**A table of crystals that contain germanium with their formation energy, Debye temperature, Young's modulus and bulk modulus**

We list below the formation energy, Debye temperature, Young's modulus and bulk modulus of 14 crystals that contain germanium. None of these numbers is measured: all come from MACE-MPA-0 calculations run in MACE.

| crystal | formation energy (eV/atom) | elastic Debye temperature (K) | Young's modulus (GPa) | bulk modulus (GPa) |
|---|---|---|---|---|
| Pt6SiGe3 (C2/m) | -0.4886 | 255.1 | 147.2 | 181.6 |
| NiPd3Ge4 (Cc) | -0.3983 | 284.6 | 107.6 | 115.8 |
| Ge4TeS3 (Pm-3m) | -0.1199 | 314.6 | 87.5 | 65.3 |
| Pd2SiGe (Pmc2_1) | -0.4908 | 325.7 | 131.6 | 123.4 |
| VGeS4 (I4_1md) | -0.3671 | 334.1 | 69.5 | 66.1 |
| Si2GeSnPbC3 (Pm) | 0.5429 | 338.4 | 109.6 | 102.2 |
| BeGeAsP (R3m) | -0.1388 | 387.4 | 103.1 | 85.3 |
| Zn2Cd2GeSnO8 (Pmm2) | -1.5248 | 394.0 | 127.3 | 131.6 |
| SiGeCSO (Cc) | -0.5528 | 409.4 | 77.9 | 45.9 |
| GePbO4 (Cmmm) | -1.3017 | 448.5 | 195.9 | 164.4 |
| SrGe2PbO6 (Fm-3m) | -1.8949 | 530.9 | 252.5 | 168.6 |
| LaGeNO2 (Pmma) | -1.8812 | 555.3 | 261.6 | 164.6 |
| SiGeSn2O8 (Pmmn) | -1.9695 | 611.4 | 254.4 | 192.0 |
| GeC3O8 (C2) | -1.1646 | 678.0 | 152.3 | 70.5 |

The formation energy is highest for Si2GeSnPbC3, at 0.5429 eV/atom, and lowest for SiGeSn2O8, at -1.9695 eV/atom. On the whole, the formation energy is lower where the Young's modulus is higher, although this is a tendency and not a strict rule.

Si2GeSnPbC3 and SiGeCSO go against the tendency. Although the Young's modulus of Si2GeSnPbC3 is higher (109.6 GPa versus 77.9 GPa), its formation energy is higher than that of SiGeCSO (0.5429 eV/atom versus -0.5528 eV/atom). Pt6SiGe3 and Zn2Cd2GeSnO8 also go against the tendency. Although Pt6SiGe3 has the higher Young's modulus (147.2 GPa compared with 127.3 GPa), its formation energy (-0.4886 eV/atom) is higher than that of Zn2Cd2GeSnO8 (-1.5248 eV/atom). Averaged over the 7 crystals that contain oxygen, the formation energy is -1.4699 eV/atom, compared with -0.2087 eV/atom for the remaining crystals.